Table of electron affinity, ionisation energy and minimum direct gap for films with (11-20) faces

Below are electron affinity, ionisation energy and minimum direct gap for 7 films with (11-20) faces. Every value is a calculated result. The calculations used revPBE+D3(BJ) and were run in CP2K. Structure relaxation was done in a separate step with PBEsol.

| crystal | crystal structure | film | electron affinity (eV) | ionisation energy (eV) | minimum direct gap (eV) |
|---|---|---|---|---|---|
| InGaZnO4(11-20) | R3m | 5.0 Å | 4.434 | 5.70 | 1.32 |
| CdTe(11-20) | wurtzite | 9.2 Å | 3.347 | 5.31 | 1.96 |
| GaIn3AsN3(11-20) | P3m1 | 3.6 Å | 3.822 | 5.29 | 1.52 |
| ZnSiN2(11-20) | P3m1 | 7.6 Å | 3.915 | 5.07 | 1.15 |
| MgO(11-20) | wurtzite | 5.0 Å | 2.288 | 5.02 | 2.73 |
| NaBiS2(11-20) | R-3m | 4.0 Å | 2.420 | 4.78 | 2.61 |
| Li2SnN2(11-20) | P-3m1 | 9.8 Å | 3.402 | 4.17 | 0.84 |

For InGaZnO4(11-20), the electron affinity is 4.434 eV. No other crystal in the table reaches this value. At the other end, MgO(11-20) has the smallest electron affinity, 2.288 eV. The minimum direct gap and the electron affinity mostly move in opposite directions. Where the minimum direct gap is larger, the electron affinity is usually smaller. InGaZnO4(11-20) and Li2SnN2(11-20) are an example of an exception. Although the minimum direct gap of InGaZnO4(11-20) is larger, at 1.32 eV against 0.84 eV, its electron affinity is larger, at 4.434 eV against 3.402 eV.